**Calculated band gap and birefringence of crystals that contain sodium**

In this section I turn to 6 crystals that contain sodium. Their band gap and birefringence, as listed below, come from calculations with LDA that I carried out in Quantum ESPRESSO. The geometries come from an earlier relaxation with PBEsol. Note that only the mean atomic mass is not calculated here: it is determined by the formula.

\begin{tabular}{lrrr}
\hline
crystal & band gap (eV) & mean atomic mass (u) & birefringence, extraordinary less ordinary index \\
\hline
Cs2NaYCl6 (Fm-3m) & 4.93 & 59.0 & 0.000 \\
NaCNO (R3m) & 4.17 & 16.3 & 0.266 \\
NaSbO3 (R-3) & 2.73 & 38.5 & -0.234 \\
Na3SbS4 (I-43m) & 1.71 & 39.9 & 0.000 \\
Na3SbSe4 (I-43m) & 0.78 & 63.3 & 0.000 \\
NaAgBr2 (P4/mmm) & 0.68 & 72.7 & 0.007 \\
\hline
\end{tabular}

I have looked for a pattern linking band gap and birefringence in these data and found none that is clear. I have separated the 3 crystals that contain antimony from the rest. Their mean birefringence is -0.078, against 0.091 for the others. I note that LDA tends to give band gaps below the measured values.